Calculations with revTPSS in VASP give the band gap and net spin moment per atom of 20 crystals that contain oxygen, collected in the table below. These values rest on structures that had already been relaxed with a different method, r2SCAN. The column for mean atomic mass is the exception here: it is read off the formula, not computed.

```
crystal     structure  mean atomic mass (u)  band gap (eV)  net moment per atom (μB)
NiCO3            R-3c                    24          2.116                     0.000
AlFe2BiO6          R3                    44          0.742                     0.000
ZnCuSn4O10       Amm2                    48          0.506                     0.062
TiNbSiGeO8      I-4m2                    31          0.000                     0.083
ZnCuSn2O6          R3                    46          0.000                     0.100
VSiO4          I4_1md                    24          0.836                     0.167
HfVO4           P-4m2                    49          0.000                     0.167
HfTi2MoO8        Pmmm                    42          0.000                     0.167
VCdO3            Cmmm                    42          0.367                     0.197
VCdO3            Cmcm                    42          0.667                     0.200
VCdO3            Pnma                    42          0.000                     0.200
CaRhO3           Cmcm                    38          0.000                     0.204
NiSb2O6         P-31m                    44          1.307                     0.222
VO2            P2_1/c                    28          0.000                     0.333
VO2          P4_2/mnm                    28          0.000                     0.334
Ba2NbFeO6       Fm-3m                    52          0.337                     0.500
TiCoO3            R-3                    31          0.703                     0.600
YCrO3            Pnma                    38          1.506                     0.600
FePO4          P6_422                    25          1.302                     0.833
MnO2            Fd-3m                    29          0.781                     1.000
```

No clear pattern links mean atomic mass and net spin moment per atom among these crystals.